Change in volume per atom, maximum gap near the Fermi level and distance to the site's neighbours of point defects in crystals that contain phosphorus from calculation

In what follows, 10 point defects in crystals that contain phosphorus are compared by their change in volume per atom, maximum gap near the Fermi level and distance to the site's neighbours, all calculated with PBEsol in GPAW.

| crystal | crystal structure | defect | change in volume (%) | max. gap near the Fermi level (eV) | mean distance to neighbours (Å) |
|---|---|---|---|---|---|
| K4ZnP2 | R-3m | Ba-doped, cell of 28 atoms | 0.14 | 1.0 | 3.63 |
| Al4In2As3P3 | Cm | 16.7% Si | 0.70 | 0.9 | 2.52 |
| Al2InP3 | P3m1 | Cd-doped, cell of 24 atoms | −0.54 | 1.0 | 2.50 |
| Al3As2P | Imm2 | Ge-doped, cell of 30 atoms | 0.21 | 1.3 | 2.46 |
| Al5AsP4 | I-4m2 | Ge-doped, cell of 30 atoms | 1.12 | 1.1 | 2.45 |
| AlP | Imm2 | S-doped, −1% biaxial strain in the (110) plane, cell of 32 atoms | −0.14 | 1.3 | 2.43 |
| GaP | zinc blende | 12.5% Ge | 1.54 | 0.9 | 2.41 |
| AlInP2 | P3m1 | 11.1% Zn | −0.48 | 1.2 | 2.40 |
| LiAgP2S6 | C2 | 8.33% As | −0.82 | 0.5 | 2.20 |
| B3PN2 | Cm | S-doped, cell of 36 atoms | 3.46 | 0.6 | 1.89 |

Across these crystals, the change in volume per atom does not follow the maximum gap near the Fermi level in any evident way. Across the table, the change in volume per atom is largest for S-doped B3PN2 (3.46 %) and smallest for LiAgP2S6 with 8.33% As (−0.82 %).